I calculated the maximum atomic spin moment, band gap on the k-point mesh and lattice parameter a of 9 crystals of space group P-42_1m with PBE+U in VASP 6.6.1. The results are in the table. Gaps under 0.1 eV are given as zero. The mean atomic mass in the table is not a calculated result. It follows from the formula.

| crystal | max. spin moment of an atom (μB) | gap on the k-point mesh (eV) | a (Å) | mean atomic mass (u) |
|---|---|---|---|---|
| Ca2Cr2BO7 | 2.6 | 0.7 | 7.498 | 25.6 |
| Sr2CoGe2O7 | 2.7 | 2.2 | 8.262 | 41.0 |
| LiFeNi2O4 | 3.0 | 1.6 | 7.284 | 30.5 |
| Ca2FeSi2O7 | 3.7 | 2.8 | 7.997 | 25.3 |
| FeGe2Pb2O7 | 3.7 | 1.7 | 8.468 | 60.6 |
| Ca2MnSn2O7 | 4.6 | 0.9 | 8.691 | 40.4 |
| Ca2MnGe2O7 | 4.6 | 2.3 | 8.180 | 32.7 |
| Ca2MnSi2O7 | 4.6 | 3.5 | 8.016 | 25.3 |
| Eu2MnGe2O7 | 6.7 | 0.7 | 8.388 | 51.3 |

The lattice parameter a ranges from 7.284 Å for LiFeNi2O4 to 8.691 Å for Ca2MnSn2O7. Crystals with a higher mean atomic mass mostly have a larger lattice parameter a as well, though not without exceptions. An exception is LiFeNi2O4: its mean atomic mass is higher than that of Ca2MnSi2O7 (30.5 u against 25.3 u), yet its lattice parameter a is smaller (7.284 Å against 8.016 Å). The lattice parameter a increases step by step along Ca2MnSi2O7 8.016 Å, Ca2MnGe2O7 8.180 Å, Ca2MnSn2O7 8.691 Å, where only one element moves down a group. Averaged over the 4 crystals that contain germanium, the lattice parameter a is 8.325 Å, against 7.897 Å for the rest.